## Calculated density, Fermi velocity and volume per atom of crystals of space group I-4m2

Unnamed-code calculations with PBEsol give the density, Fermi velocity and volume per atom listed here for 15 crystals of space group I-4m2. The mean atomic mass follows directly from the composition and was not calculated.

| crystal | density (g/cm³) | mean atomic mass (u) | mean Fermi velocity (×10⁵ m/s) | volume per atom (Å³) |
|---|---|---|---|---|
| AlCuRu2 | 9.35 | 73.2 | 2.6 | 13.00 |
| NbAl2Ni | 5.92 | 51.4 | 2.9 | 14.41 |
| NbAlAgRu | 8.82 | 82.2 | 3.2 | 15.48 |
| TiAl2Ir | 8.40 | 73.5 | 4.4 | 14.53 |
| TaGe | 12.05 | 126.8 | 5.8 | 17.47 |
| TlAuTe2 | 9.54 | 164.1 | 6.5 | 28.58 |
| PdGe | 8.96 | 89.5 | 6.5 | 16.60 |
| PdPtSi | 12.04 | 109.9 | 6.8 | 15.15 |
| PtGe | 13.28 | 133.9 | 7.4 | 16.73 |
| PdPtGe | 12.74 | 124.7 | 9.8 | 16.25 |
| InGe | 7.04 | 93.7 | 10.3 | 22.12 |
| SnBi | 9.08 | 163.8 | 10.8 | 29.97 |
| InSb | 7.36 | 118.3 | 12.1 | 26.70 |
| GeSn | 7.03 | 95.7 | 12.5 | 22.60 |
| SiSn | 5.80 | 73.4 | 12.6 | 21.02 |

The Fermi velocity is highest for SiSn, at 12.6 ×10⁵ m/s, and lowest for AlCuRu2, at 2.6 ×10⁵ m/s. Crystals with a larger volume per atom mostly have a higher Fermi velocity as well. TlAuTe2 does not fit this trend. Its volume per atom is larger than that of SiSn (28.58 Å³ against 21.02 Å³), yet its Fermi velocity is lower (6.5 ×10⁵ m/s against 12.6 ×10⁵ m/s). Mean Fermi velocity: 3.3 ×10⁵ m/s for the 4 crystals that contain aluminium, 9.2 ×10⁵ m/s for the rest.